Table of transverse speed of sound, elastic constant C11 and elastic constant C12 for crystals of space group R-3m

This entry lists 10 crystals of space group R-3m together with their transverse speed of sound, elastic constant C11 and elastic constant C12, which I obtained from SevenNet-l3i5 calculations in SevenNet 0.13.0.

| crystal | transverse speed of sound (km/s) | C11 (GPa) | C12 (GPa) |
|---|---|---|---|
| CsBiF4 | 1.661 | 66.34 | 45 |
| RbBiF4 | 1.840 | 73.30 | 43 |
| BaPt4O8 | 2.013 | 170.64 | 66 |
| KBiF4 | 2.019 | 80.40 | 41 |
| ScAuO2 | 2.099 | 171.95 | 77 |
| Co2Cu3 | 2.321 | 267.15 | 150 |
| Ga3InCd2O8 | 2.799 | 220.66 | 107 |
| Sc3AlCu2O8 | 3.176 | 197.66 | 107 |
| Zr2Hf2C3N | 3.796 | 419.14 | 144 |
| Zr4TiO10 | 3.850 | 341.38 | 165 |

Of all entries, Zr4TiO10 comes out with the highest transverse speed of sound (3.850 km/s), while CsBiF4 has the lowest (1.661 km/s). On the whole, the elastic constant C11 is higher where the transverse speed of sound is higher.

An exception I find is Sc3AlCu2O8, whose transverse speed of sound (3.176 km/s) is higher than that of Co2Cu3 (2.321 km/s) while its elastic constant C11 (197.66 GPa) is lower than that of Co2Cu3 (267.15 GPa). The series KBiF4 2.019 km/s, RbBiF4 1.840 km/s, CsBiF4 1.661 km/s shows the transverse speed of sound falling with each heavier element of the group. Mean transverse speed of sound: 1.840 km/s over the 3 crystals that contain bismuth, 2.865 km/s over the rest.